**Table of energy above the bulk and minimum direct gap for sheets that contain tellurium**

The table lists the energy above the bulk and minimum direct gap of 11 sheets that contain tellurium. All values were calculated with r2SCAN+D3(BJ) in GPAW 26.7.0.

<table>
<tr><th>crystal</th><th>form</th><th>energy above the bulk (J/m²)</th><th>minimum direct gap (eV)</th></tr>
<tr><td>CdSnTeSe</td><td>single layer</td><td>0.30</td><td>0.377</td></tr>
<tr><td>Ga2TeSe</td><td>3 layers</td><td>0.27</td><td>1.047</td></tr>
<tr><td>Sb2Te2Se</td><td>single layer</td><td>0.31</td><td>0.970</td></tr>
<tr><td>Bi2Te3</td><td>2 layers</td><td>0.32</td><td>0.879</td></tr>
<tr><td>AlGaTe2</td><td>2 layers</td><td>0.24</td><td>2.292</td></tr>
<tr><td>BiSb3Te2Se4</td><td>single layer</td><td>0.32</td><td>1.246</td></tr>
<tr><td>Sb6Te7Se2</td><td>single layer</td><td>0.32</td><td>0.965</td></tr>
<tr><td>Ga2InTeSe2</td><td>single layer</td><td>0.25</td><td>1.665</td></tr>
<tr><td>InSbTe2Se</td><td>single layer</td><td>0.33</td><td>0.944</td></tr>
<tr><td>HgPbTe2</td><td>3 layers</td><td>0.28</td><td>0.238</td></tr>
<tr><td>MoTeS</td><td>single layer</td><td>0.55</td><td>1.506</td></tr>
</table>

The energy above the bulk and the minimum direct gap appear unrelated in this table. The minimum direct gap is largest for AlGaTe2, at 2.292 eV. It is smallest for HgPbTe2, at 0.238 eV.